# Calculated minimum direct gap, mean nearest-neighbour distance and density for crystals that contain hafnium

This table lists the minimum direct gap, mean nearest-neighbour distance and density of 17 crystals that contain hafnium. We calculate all values with r2SCAN in VASP 6.6.1.

```
crystal,minimum direct gap (eV),mean nearest-neighbour distance (Å),density (g/cm³)
HfSn3S8 (R-3m),1.156,2.5668,4.64
HfGeSn2As4 (Cm),0.863,2.5073,5.62
HfSn2Pb3O9 (Cmmm),3.187,2.1888,9.53
KLaHfO4 (P4/nmm),3.976,2.1666,6.38
BaCaHf2O6 (I4mm),4.266,2.1635,7.43
HfPbO3 (P6_3/mmc),3.477,2.1528,9.92
Hf2N2O (P-3m1),2.557,2.1513,11.36
HfCd4SnO8 (P2/m),1.530,2.1328,8.06
BaHfSn2O7 (Imma),2.850,2.1021,7.52
HfPbO4 (P-4m2),1.194,2.0827,10.35
Mg4HfSnO8 (P2/m),4.342,2.0283,5.56
Y2Hf2O7 (C2/m),5.070,2.0084,6.07
Y4HfGe3O14 (R-3m),4.388,1.9878,6.37
HfTiO4 (Pmmn),2.701,1.9736,7.73
HfSiC2 (Pm),0.910,1.9626,7.78
Hf3SiO8 (P-43m),4.871,1.8918,9.30
Hf2TiSiO8 (Cmm2),2.546,1.8910,7.26
```

In these data, the mean nearest-neighbour distance does not follow the density in any clear way.